I've put the elastic constant C12 and formation energy of 10 crystals of space group P-4m2 into the table below. The figures come from PET-OMAD-S calculations run in UPET. Calculations of this kind can't tell us whether all of these crystals can actually be made, and some of them exist only on paper.

```
crystal      C12 (GPa)  formation energy (eV/atom)
CsGaCuAs2        17.48                       -0.20
KNaHgTe2         19.43                       -0.44
Ga2SbP           21.92                       -0.20
Ge6SnPb5         26.63                        0.23
Ga2AsP           27.62                       -0.35
AlIn5P6          31.09                       -0.26
HfSiGe2          38.30                        0.35
TiAlN2           94.51                       -1.35
NbAl2W5         121.91                       -0.06
TiNbAl4CuRu     154.07                       -0.31
```

The elastic constant C12 ranges from 17.48 GPa for CsGaCuAs2 up to 154.07 GPa for TiNbAl4CuRu. I can't see any clear relation between formation energy and elastic constant C12 in this table. The mean elastic constant C12 is 100.39 GPa for the 4 crystals that contain aluminium and 25.23 GPa for all the others.